The following table gives the minimum direct gap and volume per atom for 7 crystals that contain zinc. These values come from PBEsol calculations carried out in GPAW 26.7.0. Mean atomic masses are obtained from the formula and are not results of the calculations.

```
crystal             mean atomic mass (u)  minimum direct gap (eV)  volume per atom (Å³)
Zn2CdTe3 (C222)                      104                      0.4                26.607
ZnCd2Te2S (P3m1)                      96                      0.2                28.611
MgZnSe2 (Pmn2_1)                      62                      1.8                24.224
Zn2GaAgS4 (Pmn2_1)                    55                      1.5                20.222
HfZn4SiO8 (I-4)                       43                      2.5                12.422
ZnCu2O4 (I4_1/a)                      37                      0.7                 9.670
Zn2SiO4 (I-42d)                       32                      2.8                11.382
```

Crystals with a higher mean atomic mass tend to have a larger volume per atom as well. Compared with ZnCd2Te2S, Zn2CdTe3 has a higher mean atomic mass (104 u against 96 u) but a smaller volume per atom (26.607 Å³ against 28.611 Å³), contrary to the trend. The volume per atom spans from 9.670 Å³ for ZnCu2O4 to 28.611 Å³ for ZnCd2Te2S.